## Computed phonon-limited resistivity at 300 K and Debye temperature for crystals that contain niobium

You'll find 12 crystals that contain niobium listed below together with their phonon-limited resistivity at 300 K and Debye temperature, each calculated with PBEsol using the unnamed code.

| crystal | structure | resistivity from phonons at 300 K (μΩ cm) | elastic Debye temperature (K) |
|---|---|---|---|
| Nb2W3 | I4/mmm | 5.02 | 350.19 |
| NbPtIrRu | P4mm | 17.48 | 366.89 |
| NbMo5 | P4/mmm | 5.23 | 450.71 |
| NbAlWC | P6_3mc | 16.78 | 511.23 |
| Nb2W2CN | P4mm | 22.36 | 528.31 |
| TiNbAl4 | Amm2 | 16.66 | 586.08 |
| TaNbN2 | P-6 | 16.34 | 605.63 |
| NbW2CN2 | P3m1 | 25.07 | 617.53 |
| HfTaNb2N4 | P-6m2 | 24.50 | 623.97 |
| Zr2TaNbN4 | P-6m2 | 24.55 | 630.26 |
| NbV2C | Cmcm | 16.90 | 664.44 |
| Nb2MoCN2 | P-6m2 | 31.09 | 735.32 |

The phonon-limited resistivity at 300 K is highest for Nb2MoCN2, at 31.09 μΩ cm, and lowest for Nb2W3, at 5.02 μΩ cm. If you compare two crystals, the one with the higher phonon-limited resistivity at 300 K usually has the higher Debye temperature as well.

There are exceptions, such as NbPtIrRu compared with TaNbN2. The phonon-limited resistivity at 300 K is higher for NbPtIrRu, at 17.48 μΩ cm rather than 16.34 μΩ cm, and yet the Debye temperature is lower, at 366.89 K rather than 605.63 K. The 6 crystals that contain nitrogen have a mean phonon-limited resistivity at 300 K of 23.98 μΩ cm, compared with 13.01 μΩ cm for the rest.